## Crystals that contain lithium and their density, static permittivity and electronic permittivity

The table below lists 7 crystals that contain lithium with their density, static permittivity and electronic permittivity. All values were calculated with PBEsol in the unnamed plane-wave code.

<table>
<tr><th>crystal</th><th>structure</th><th>density (g/cm³)</th><th>static relative permittivity</th><th>electronic relative permittivity</th></tr>
<tr><td>LiLaO2</td><td>P6_3/mmc</td><td>4.218</td><td>14.44</td><td>3.605</td></tr>
<tr><td>KLiSe</td><td>P4/nmm</td><td>2.913</td><td>8.38</td><td>4.117</td></tr>
<tr><td>LiNbO3</td><td>C2/c</td><td>4.112</td><td>20.41</td><td>4.296</td></tr>
<tr><td>LiAsO3</td><td>R-3</td><td>4.492</td><td>10.86</td><td>3.605</td></tr>
<tr><td>Na3LiAgBr2Cl3</td><td>Imm2</td><td>3.409</td><td>12.79</td><td>3.282</td></tr>
<tr><td>LiPTeO6</td><td>Imma</td><td>4.162</td><td>12.56</td><td>3.710</td></tr>
<tr><td>Li4BrCl3</td><td>Pm-3m</td><td>2.584</td><td>15.03</td><td>3.184</td></tr>
</table>

Sorting by density does not bring any clear order into electronic permittivity for this set. Crystals that contain oxygen (4 of them) have a mean density of 4.246 g/cm³, whereas the other crystals average 2.969 g/cm³. LiAsO3 comes out on top in density, at 4.492 g/cm³, while Li4BrCl3 sits at the bottom with 2.584 g/cm³.